For 6 crystals of space group P6_422 that contain silicon, the elastic constant C44, elastic constant C12, shear modulus and lattice parameter c were calculated with PET-OMat-S using UPET 0.3.1. The results are tabulated below.

```
crystal,C44 (GPa),C12 (GPa),shear modulus (GPa),c (Å)
HfSi2,62.9,68.3,77.7,6.83
NbSi2,117.0,72.8,122.8,6.62
TaSi2,120.5,69.2,128.6,6.60
WSi2,121.9,84.4,129.9,6.64
VSi2,120.7,56.4,134.4,6.36
CrSi2,134.7,79.3,137.5,6.36
```

The series VSi2 6.36 Å, NbSi2 6.62 Å, TaSi2 6.60 Å differed in one element only, taken down a group, yet the lattice parameter c went up at some steps and down at others. Crystals with a larger lattice parameter c mostly had a lower shear modulus. WSi2 and NbSi2 went against this tendency. WSi2 had the larger lattice parameter c (6.64 Å against 6.62 Å), yet its shear modulus (129.9 GPa) was higher than that of NbSi2 (122.8 GPa).